This table holds formation energy and maximum zone-centre phonon frequency without LO shift of 12 crystals that contain strontium. Each value is a MACE-MPA-0 result from MACE 0.3.16.

| crystal | formation energy (eV/atom) | max. phonon at Γ, no LO shift (cm⁻¹) |
|---|---|---|
| Sr2CdGeO5 (Pmm2) | -2.027 | 794.97 |
| Sr2Zr2TeSe5 (Amm2) | -1.417 | 230.07 |
| NaSr2ClO6 (Fm-3m) | -1.205 | 634.95 |
| BaSrNb2O6 (Fm-3m) | -2.909 | 657.09 |
| Ba3Sr2Bi3 (P-4m2) | -0.680 | 105.74 |
| BaSrZr2O6 (P4/mmm) | -3.366 | 751.43 |
| SrZr2PbO6 (Fm-3m) | -2.948 | 805.29 |
| Sr2NbAuO6 (Fm-3m) | -2.171 | 744.23 |
| Sr3HfSn2O9 (P4/mmm) | -2.736 | 745.90 |
| SrCaTiPbO6 (I-4) | -2.535 | 714.49 |
| SrPt2PbO6 (P-6m2) | -1.153 | 598.44 |
| Rb2Sr8Si3S5 (Fmm2) | -0.995 | 348.70 |

Ba3Sr2Bi3 has the highest formation energy in the table, -0.680 eV/atom. BaSrZr2O6 has the lowest, -3.366 eV/atom. The table shows a tendency: a higher formation energy goes mostly with a lower maximum zone-centre phonon frequency without LO shift. Against the trend, Sr2CdGeO5 has a higher formation energy than BaSrNb2O6, -2.027 eV/atom against -2.909 eV/atom, and a maximum zone-centre phonon frequency without LO shift that is higher, 794.97 cm⁻¹ against 657.09 cm⁻¹. Also against the tendency: SrPt2PbO6 has a higher formation energy than Sr2Zr2TeSe5 (-1.153 eV/atom and -1.417 eV/atom), while its maximum zone-centre phonon frequency without LO shift is higher (598.44 cm⁻¹ and 230.07 cm⁻¹). Split the table into the 9 crystals that contain oxygen and the rest. The mean formation energy is -2.339 eV/atom in the first group and -1.031 eV/atom in the second.